Results for point defects in crystals that contain nitrogen: density of states near the Fermi level, distance to the site's neighbours and change in volume per atom

This table holds calculated density of states near the Fermi level, distance to the site's neighbours and change in volume per atom for 8 point defects in crystals that contain nitrogen. The calculations used r2SCAN and were run in VASP.

| crystal | crystal structure | defect | DOS within 0.4 eV of the Fermi level (states/eV per atom) | mean distance to neighbours (Å) | change in volume (%) |
|---|---|---|---|---|---|
| ZrN | NiAs type | 25% P | 0.22 | 2.627 | 12.2 |
| TaWCN | Pmm2 | 25% Bi | 0.26 | 2.409 | 5.0 |
| Zr6CN5 | C2/m | 6.67% As | 0.29 | 2.511 | 3.8 |
| Hf3CN2 | P-3m1 | B-doped, cell of 24 atoms | 0.21 | 2.292 | 1.7 |
| HfTiVN3 | P-3m1 | 16.7% Zr | 0.51 | 2.218 | 1.6 |
| HfNbCN | R3m | 25% O | 0.25 | 2.389 | 1.1 |
| Ta2W4CN5 | Cm | 10% O | 0.38 | 2.289 | 0.8 |
| Ta2NbN3 | Amm2 | 16.7% O | 0.27 | 2.251 | 0.5 |

The change in volume per atom and the distance to the site's neighbours tend to move together in this set: crystals with a larger change in volume per atom usually have a larger distance to the site's neighbours. The tendency does not hold for HfTiVN3 with 16.7% Zr and Ta2W4CN5 with 10% O. With 1.6 % against 0.8 %, HfTiVN3 with 16.7% Zr has the larger change in volume per atom, but its distance to the site's neighbours, 2.218 Å, is smaller than that of Ta2W4CN5 with 10% O, 2.289 Å. In this set, ZrN with 25% P has the largest change in volume per atom and Ta2NbN3 with 16.7% O the smallest change in volume per atom, with values of 12.2 % and 0.5 %.